The table lists the ionisation energy and minimum direct gap of 6 films that contain fluorine, calculated with rSCAN in VASP. The crystal structures used here had previously been relaxed with PBEsol.

```
crystal        crystal structure    film  ionisation energy (eV)  minimum direct gap (eV)
YF3(10-10)                 P-3m1  17.0 Å                    9.49                     8.02
Sc3C2F(11-20)              P-3m1   8.3 Å                    3.48                     0.61
LiF(001)               rock salt  22.0 Å                    8.17                     7.84
SnF2(001)               P4_12_12  12.4 Å                    5.98                     4.36
Li2PtF6(001)            P4_2/mnm   9.2 Å                    7.54                     2.93
CaHgF4(010)                 Cmmm  11.1 Å                    7.48                     2.36
```

YF3(10-10) and Sc3C2F(11-20) mark the two ends of the ionisation energy range, at 9.49 eV and 3.48 eV respectively. A higher ionisation energy is, for most entries, accompanied by a larger minimum direct gap. This does not apply to every pair. Li2PtF6(001) has a higher ionisation energy than SnF2(001) (7.54 eV and 5.98 eV) and nevertheless a smaller minimum direct gap (2.93 eV and 4.36 eV).